Calculations with PBEsol, performed in the unnamed plane-wave code, provide the formation energy, lattice parameter a and density of the 16 crystals of space group P6/mmm that contain silicon shown below. Unlike the other columns, the mean atomic mass is derived from the formula rather than from the calculations.

| crystal | formation energy (eV/atom) | a (Å) | mean atomic mass (u) | density (g/cm³) |
|---|---|---|---|---|
| LaIr3Si2 | -0.948 | 5.5921 | 128.62 | 12.911 |
| WSi2 | 0.241 | 4.2969 | 80.00 | 9.680 |
| LuRu3Si2 | -0.634 | 5.4415 | 89.06 | 9.558 |
| TaSi2 | -0.082 | 4.3597 | 79.04 | 9.093 |
| LaRh3Si2 | -1.058 | 5.5687 | 83.97 | 8.561 |
| HfSi2 | -0.241 | 4.0288 | 78.22 | 8.122 |
| Ru6MoSi6 | -0.294 | 5.2927 | 66.99 | 8.011 |
| Pd6MoSi6 | -0.344 | 5.3250 | 69.46 | 7.960 |
| LaPd2Si3 | -0.715 | 5.3410 | 72.67 | 7.139 |
| Co6MoSi6 | -0.572 | 4.7765 | 47.54 | 6.994 |
| Ni6MoSi6 | -0.564 | 4.8152 | 47.43 | 6.827 |
| MgCo6Si6 | -0.560 | 4.8456 | 42.03 | 6.032 |
| NbSi2 | -0.177 | 4.3622 | 49.69 | 5.716 |
| Si2Sn | 0.351 | 4.1729 | 58.29 | 4.959 |
| BaSi2 | -0.417 | 4.0911 | 64.50 | 4.438 |
| SrSi2 | -0.382 | 4.0978 | 47.93 | 3.611 |

Values of the density extend from 12.911 g/cm³ in the case of LaIr3Si2 to 3.611 g/cm³ in the case of SrSi2. In most cases, a crystal with a higher density than another also has the higher mean atomic mass of the two. Against this tendency, the mean atomic mass of Co6MoSi6 is lower than that of BaSi2, 47.54 u as opposed to 64.50 u, even though Co6MoSi6 has the higher density of the two (6.994 g/cm³ as opposed to 4.438 g/cm³). Although its atoms are heavier, BaSi2 is the less dense of the two, because they take up more room: 24.1 Å³ per atom against 11.3 Å³ for Co6MoSi6. For the 3 crystals that contain lanthanum, the mean density comes to 9.537 g/cm³, whereas the other crystals average 7.000 g/cm³.